I calculated the band gaps for 6 crystals that contain bromine with vdW-DF, using SIESTA, and put the results in the table below. Before these calculations, the structures had been relaxed with PBEsol, which is another method. Mean atomic mass is just worked out from the formula, so it isn't a computed result like the other columns.

```
crystal      structure  mean atomic mass (u)  band gap (eV)
LiBr         rock salt                    43           5.56
Li4IBr3          Pm-3m                    49           5.25
Sr2Cu3Br2O4     I4/mmm                    54           0.00
Li2IBr          P4/mmm                    55           4.91
Li4I3Br          Pm-3m                    61           4.52
Cs2YAgBr6        Fm-3m                    94           3.60
```

Crystals with a higher mean atomic mass mostly have a smaller band gap, though not in every case. It doesn't hold for Li4I3Br and Sr2Cu3Br2O4. With 61 u against 54 u, Li4I3Br has the higher mean atomic mass of the two, yet its band gap (4.52 eV) is larger than that of Sr2Cu3Br2O4 (0.00 eV). Averaged over the 3 crystals that contain iodine, the band gap is 4.89 eV, compared with 3.05 eV for the others.